This entry collects the formation energy, electron–phonon coupling constant and Fermi velocity of 8 crystals of space group Pmmm. All values come from PBEsol calculations run in the unnamed plane-wave code.

```
crystal  formation energy (eV/atom)  electron–phonon coupling λ  mean Fermi velocity (×10⁵ m/s)
PtIrWMo                     -0.2949                       0.430                           4.873
Cu3Pt                       -0.0915                       0.120                           6.651
PtRu3                        0.0465                       0.573                           4.800
IrRuWMo                     -0.1447                       0.559                           6.148
Ta2CoNi                     -0.1554                       0.652                           3.993
Ag3Pt                        0.0088                       0.153                           7.780
TiCu2Mo                      0.0686                       0.834                           3.667
RhIrWMo                     -0.2611                       0.335                           7.055
```

- The electron–phonon coupling constant ranges from 0.120 for Cu3Pt to 0.834 for TiCu2Mo.
- Crystals with a larger electron–phonon coupling constant tend to have a lower Fermi velocity, though the trend is not strict.
- Among the crystals that break the pattern are IrRuWMo and PtIrWMo, where a larger electron–phonon coupling constant for IrRuWMo (0.559 against 0.430) goes with a higher Fermi velocity (6.148 ×10⁵ m/s against 4.873 ×10⁵ m/s).
- A mean electron–phonon coupling constant of 0.319 is found for the 4 crystals that contain platinum, compared with 0.595 for all other entries.